## Band gap, lattice parameter a and density of crystals of the ReO3 type, calculated

We calculated band gap, lattice parameter a and density for 11 crystals of the ReO3 type. The runs used r2SCAN in VASP. Results are in the table. Mean atomic mass comes from the chemical formula, not from the calculations.

```
crystal  band gap (eV)   a (Å)  mean atomic mass (u)  density (g/cm³)
LuF3               8.0  4.2041                    58             5.18
InF3               4.8  4.1452                    43             4.01
SbF3               1.8  4.3775                    45             3.54
FeF3               1.1  3.8580                    28             3.26
LaF3               7.6  4.6666                    49             3.20
YBr3               3.6  5.5627                    82             3.17
YF3                8.0  4.3502                    36             2.94
ScF3               7.0  4.0415                    25             2.56
AlCl3              1.4  4.6448                    33             2.21
ScCl3              3.1  4.9676                    38             2.05
Li3N               1.2  3.8655                     9             1.00
```

Sorting by mean atomic mass roughly sorts by lattice parameter a too. A higher mean atomic mass mostly means a larger lattice parameter a. An exception: LuF3 has a higher mean atomic mass than ScCl3 (58 u, 38 u), but a smaller lattice parameter a (4.2041 Å, 4.9676 Å). The lattice parameter a increases step by step down the group: ScF3 4.0415 Å, YF3 4.3502 Å, LaF3 4.6666 Å.